**Density and formation energy in crystals of space group P4/mmm, calculated values**

For 10 crystals of space group P4/mmm, the table gives the density and formation energy as calculated with r2SCAN+D3(BJ) using GPAW. The mean atomic mass is derived from the formula alone.

<table>
<tr><th>crystal</th><th>density (g/cm³)</th><th>formation energy (eV/atom)</th><th>mean atomic mass (u)</th></tr>
<tr><td>CsPbICl2</td><td>4.4</td><td>-1.649</td><td>107.6</td></tr>
<tr><td>CsPbIBr2</td><td>4.7</td><td>-1.553</td><td>125.4</td></tr>
<tr><td>CaAg2H2Cl2</td><td>3.8</td><td>-0.462</td><td>47.0</td></tr>
<tr><td>CaMg2BiN</td><td>5.5</td><td>-0.850</td><td>62.3</td></tr>
<tr><td>CsGeI2Br</td><td>4.6</td><td>-1.219</td><td>107.8</td></tr>
<tr><td>CaMg2PN</td><td>2.7</td><td>-1.009</td><td>26.7</td></tr>
<tr><td>Au2BrCl</td><td>10.2</td><td>0.195</td><td>127.3</td></tr>
<tr><td>K2CaH2Br2</td><td>2.3</td><td>-1.395</td><td>40.0</td></tr>
<tr><td>CuCl2</td><td>3.0</td><td>-0.441</td><td>44.8</td></tr>
<tr><td>CsPbIF2</td><td>5.3</td><td>-2.102</td><td>101.0</td></tr>
</table>

As a rule, the density is higher where the mean atomic mass is higher, with some exceptions. One exception is CsGeI2Br. It has a higher mean atomic mass than CaMg2BiN, 107.8 u against 62.3 u, but a lower density, 4.6 g/cm³ against 5.5 g/cm³. The heavier atoms of CsGeI2Br would raise its density, but they take up more room: 38.82 Å³ per atom against 18.86 Å³ for CaMg2BiN. As density is mean atomic mass over volume per atom, this makes CsGeI2Br less dense than CaMg2BiN. The density follows no single direction along CsPbIF2 5.3 g/cm³, CsPbICl2 4.4 g/cm³, CsPbIBr2 4.7 g/cm³, where only one element changes down its group. A near match in mean atomic mass (125.4 u for CsPbIBr2, 127.3 u for Au2BrCl) comes with a clear gap in density (4.7 g/cm³ against 10.2 g/cm³).